Table of net spin moment per atom and density for crystals of four elements

The table lists net spin moment per atom and density for 10 crystals of four elements, calculated with r2SCAN in the unnamed code.

| crystal | net moment per atom (μB) | density (g/cm³) |
|---|---|---|
| MnFeNiPt (Pmm2) | 0.000 | 11.4 |
| MnFe3CoNi3 (Pmm2) | 2.021 | 8.2 |
| SrMn2BiO6 (I4mm) | 0.700 | 7.2 |
| Ba2RuBO6 (Fm-3m) | 0.300 | 7.0 |
| Ta2VMoO8 (Cm) | 0.250 | 6.8 |
| La2ScTiO6 (I4/m) | 0.097 | 6.1 |
| BaSrCo4O6 (C2/m) | 0.333 | 5.5 |
| Cs2LiCoF6 (R-3m) | 0.400 | 4.7 |
| Sc6Cr2CN (Fm-3m) | 1.128 | 3.6 |
| CaMn2Si4O12 (C2) | 0.421 | 3.6 |

Density and net spin moment per atom look unrelated across these entries. The 6 crystals that contain oxygen have a mean net spin moment per atom of 0.350 μB, the others one of 0.887 μB.